The elastic constant C44 and volume per atom listed here for 9 crystals of space group Pm-3m are calculated values. We obtained them with PET-MAD-S 1.6 in UPET.

| crystal | C44 (GPa) | volume per atom (Å³) |
|---|---|---|
| Ti3AlGe | 4 | 20.24 |
| Mg3GaAs | 7 | 24.84 |
| Cu4Br3Cl | 9 | 18.39 |
| Ca3SbCl3 | 18 | 30.01 |
| Ca3AsCl3 | 22 | 27.14 |
| Ca3PCl3 | 23 | 26.26 |
| Ge | 24 | 19.13 |
| La3AlN | 42 | 26.07 |
| Lu4As3P | 59 | 22.28 |

Ca3SbCl3 has the largest volume per atom in the table, at 30.01 Å³. The smallest volume per atom belongs to Cu4Br3Cl, at 18.39 Å³. We see no clear connection between the volume per atom and the elastic constant C44 of these crystals.